Crystals of space group Pm: density and volume per atom

The density and volume per atom below were calculated for 13 crystals of space group Pm with MACE-MPA-0+D3(BJ), using MACE.

| crystal | density (g/cm³) | volume per atom (Å³) |
|---|---|---|
| Hf2TeSe3 | 7.8 | 25.66 |
| BiSb3Te2Se4 | 6.7 | 28.51 |
| Cd2Hg2TeSeS2 | 6.5 | 28.85 |
| Zn2CdHgSe4 | 6.1 | 25.86 |
| Cd8Te5Se3 | 5.6 | 32.66 |
| GaIn3Se4 | 5.3 | 28.78 |
| GaInSe2 | 5.2 | 27.30 |
| GaIn3P4 | 4.6 | 24.43 |
| AlGa3In4As2P6 | 4.5 | 23.62 |
| Al3GaO6 | 4.4 | 9.38 |
| Al3InAs4 | 4.3 | 24.10 |
| GaAl3As4 | 4.1 | 22.94 |
| Al2Ga2AsP3 | 3.6 | 20.83 |

The density is highest for Hf2TeSe3, at 7.8 g/cm³, and lowest for Al2Ga2AsP3, at 3.6 g/cm³. Crystals with a larger volume per atom mostly have a higher density as well. Against this tendency, the volume per atom of Cd8Te5Se3 exceeds that of Hf2TeSe3 (32.66 Å³ against 25.66 Å³), while its density is lower: 5.6 g/cm³ against 7.8 g/cm³. To get the density in g/cm³, divide the mean atomic mass (u) by the volume per atom (Å³) and multiply by 1.6605. Mean density: 6.7 g/cm³ for the 4 crystals that contain tellurium, 4.7 g/cm³ for the rest. For Hf2TeSe3 and Zn2CdHgSe4, volume per atom is nearly equal (25.66 Å³ against 25.86 Å³), while density differs clearly (7.8 g/cm³ against 6.1 g/cm³).